### Table of films that contain strontium with ionisation energy, electron affinity and mean nearest-neighbour distance

The following table holds calculated ionisation energy, electron affinity and mean nearest-neighbour distance for 10 films that contain strontium. VASP was used with PBE for all of them.

```json
[
  {"crystal": "Sr2ZrSnO6(100)", "crystal structure": "I4/m", "film": "8.7 Å", "ionisation energy (eV)": 5.9, "electron affinity (eV)": 3.4, "mean nearest-neighbour distance (Å)": 2.132},
  {"crystal": "Sr2IBrCl2(11-20)", "crystal structure": "R3m", "film": "7.2 Å", "ionisation energy (eV)": 5.8, "electron affinity (eV)": 2.1, "mean nearest-neighbour distance (Å)": 2.946},
  {"crystal": "Sr2CuO3(010)", "crystal structure": "Immm", "film": "8.0 Å", "ionisation energy (eV)": 3.6, "electron affinity (eV)": 3.0, "mean nearest-neighbour distance (Å)": 2.117},
  {"crystal": "BaSrCl4(110)", "crystal structure": "–", "film": "10 Å, Sr at the surface", "ionisation energy (eV)": 6.4, "electron affinity (eV)": 1.8, "mean nearest-neighbour distance (Å)": 2.986},
  {"crystal": "Sr2MgWO6(100)", "crystal structure": "I4/m", "film": "11.3 Å", "ionisation energy (eV)": 5.4, "electron affinity (eV)": 3.2, "mean nearest-neighbour distance (Å)": 2.018},
  {"crystal": "SrHfO3(100)", "crystal structure": "I4/mcm", "film": "11.6 Å", "ionisation energy (eV)": 5.9, "electron affinity (eV)": 2.2, "mean nearest-neighbour distance (Å)": 2.129},
  {"crystal": "BaSrZrHfO6(100)", "crystal structure": "I-4", "film": "8.8 Å", "ionisation energy (eV)": 5.7, "electron affinity (eV)": 2.2, "mean nearest-neighbour distance (Å)": 2.138},
  {"crystal": "SrMg2Bi2(11-20)", "crystal structure": "P-3m1", "film": "4.8 Å", "ionisation energy (eV)": 4.4, "electron affinity (eV)": 3.1, "mean nearest-neighbour distance (Å)": 2.998},
  {"crystal": "SrCa2Br2F4(110)", "crystal structure": "–", "film": "10 Å, Br at the surface", "ionisation energy (eV)": 7.6, "electron affinity (eV)": 3.3, "mean nearest-neighbour distance (Å)": 2.518},
  {"crystal": "Sr3Cd3Ge3Te8S4(100)", "crystal structure": "–", "film": "13 Å, S at the surface", "ionisation energy (eV)": 5.3, "electron affinity (eV)": 4.5, "mean nearest-neighbour distance (Å)": 2.653}
]
```

Sort the crystals by electron affinity. The mean nearest-neighbour distance then follows no clear trend. No crystal in the table has a mean nearest-neighbour distance above that of SrMg2Bi2(11-20), which is 2.998 Å. No crystal has one below that of Sr2MgWO6(100), which is 2.018 Å.